Calculated values of densities of states near the Fermi level are reported here for 8 crystals that contain iridium. They were obtained with VASP 6.6.1 at the MS2 level. The crystal structures had previously been relaxed with PBE. The mean atomic mass listed in the table is not a calculated quantity but follows directly from the chemical formula.

| crystal | structure | DOS within 0.2 eV of the Fermi level (states/eV per atom) | mean atomic mass (u) |
|---|---|---|---|
| Ni3IrSi4 | Pm | 0.261 | 60 |
| IrSO | Cmmm | 0.534 | 80 |
| CoIrSiGe | Pmm2 | 0.408 | 88 |
| MgIrAs2 | R3m | 0.514 | 92 |
| MgIr3N | Pm-3m | 0.791 | 123 |
| Ni2AuIr | Pmmm | 1.010 | 127 |
| MnIr3N | Pm-3m | 0.825 | 129 |
| HgIr3N | Pm-3m | 0.857 | 158 |

As a rule, though not in every case, the mean atomic mass is higher for crystals whose density of states near the Fermi level is higher. IrSO and CoIrSiGe depart from this trend: IrSO has the higher density of states near the Fermi level (0.534 states/eV per atom against 0.408 states/eV per atom), yet its mean atomic mass is lower (80 u against 88 u). Across the table, the density of states near the Fermi level is highest for Ni2AuIr (1.010 states/eV per atom) and lowest for Ni3IrSi4 (0.261 states/eV per atom).